### Results for titanium vacancies: maximum shift of a host atom, defect formation energy, outward shift of the neighbours and density of states near the Fermi level

Listed below are 8 titanium vacancies together with their maximum shift of a host atom, defect formation energy, outward shift of the neighbours and density of states near the Fermi level, as obtained from calculations with PBE in Quantum ESPRESSO 7.5.

| crystal | crystal structure | defect | max. shift of a host atom (Å) | defect formation energy (eV) | mean outward shift of neighbours (Å) | DOS within 0.4 eV of the Fermi level (states/eV per atom) |
|---|---|---|---|---|---|---|
| TiWSi2 | Imm2 | Ti vacancy, cell of 31 atoms | 0.12 | 2.49 | -0.067 | 0.483 |
| Ti2SiGe | Pmmm | Ti vacancy (site 1 of 2), cell of 31 atoms | 0.13 | 1.89 | -0.058 | 0.696 |
| TiTaNi4 | F-43m | Ti vacancy, cell of 23 atoms | 0.33 | 1.99 | -0.051 | 1.111 |
| TiO | P-62m | Ti vacancy (3-fold site), cell of 35 atoms | 0.09 | 2.89 | 0.024 | 0.285 |
| TiTaCN | P4/mmm | Ti vacancy, cell of 31 atoms | 0.07 | 4.25 | 0.039 | 0.336 |
| Ti4CN3 | Cmmm | Ti vacancy (next to 2 C and 4 N), cell of 31 atoms | 0.09 | 4.66 | 0.059 | 0.308 |
| ZrTi7N4 | Amm2 | Ti vacancy (site 3 of 4), cell of 23 atoms | 0.10 | 3.71 | 0.075 | 0.649 |
| Ti2CN | R-3m | Ti vacancy, cell of 27 atoms | 0.10 | 5.63 | 0.079 | 0.221 |

Of all crystals listed, the Ti vacancy in Ti2CN shows the highest defect formation energy (5.63 eV). At the other end of the range stands the Ti vacancy in Ti2SiGe, with 1.89 eV. In general, the defect formation energy is higher where the outward shift of the neighbours is larger. Against this tendency, the Ti vacancy in Ti2SiGe has a larger outward shift of the neighbours than the Ti vacancy in TiWSi2 (-0.058 Å and -0.067 Å) but a lower defect formation energy (1.89 eV and 2.49 eV). For the rest of the table the mean defect formation energy is 2.59 eV, whereas for the 3 crystals that contain carbon it is 4.85 eV.

All defects considered are neutral. Their energies refer to atoms exchanged with the pure elements.